Calculated distance to the site's neighbours and maximum gap near the Fermi level of phosphorus-doped crystals

Here you find 11 phosphorus-doped crystals with their distance to the site's neighbours and maximum gap near the Fermi level, each calculated with PBE+D3(BJ) in VASP 6.6.1.

```
crystal	crystal structure	defect	mean distance to neighbours (Å)	max. gap near the Fermi level (eV)
CaH2O2	P-3m1	P-doped, cell of 30 atoms	1.41	2.62
ZrSnO4	P-3m1	P-doped, cell of 24 atoms	2.58	1.48
VAsO5	Pmn2_1	P-doped, cell of 28 atoms	1.69	1.47
Sb4Se3SI4	Pm	P-doped, cell of 24 atoms	2.62	1.17
Ti2CO2	I-4m2	P-doped, cell of 25 atoms	2.50	0.92
Sb2S3	C2/m	P-doped, cell of 30 atoms	2.60	0.62
W2Mo2SeS7	Cm	P-doped, cell of 24 atoms	2.41	0.53
WMoS4	P-6m2	P-doped, cell of 24 atoms	2.42	0.45
Mo2TeS3	Cm	P-doped, cell of 24 atoms	2.42	0.36
Hf3SeS5	P3m1	P-doped, cell of 36 atoms	2.53	0.30
Mo4Se7S	P3m1	P-doped, cell of 36 atoms	2.41	0.25
```

Of all entries, P-doped Sb4Se3SI4 shows the largest distance to the site's neighbours (2.62 Å) and P-doped CaH2O2 the smallest (1.41 Å). If you sort by distance to the site's neighbours, the maximum gaps near the Fermi level come out with no clear pattern.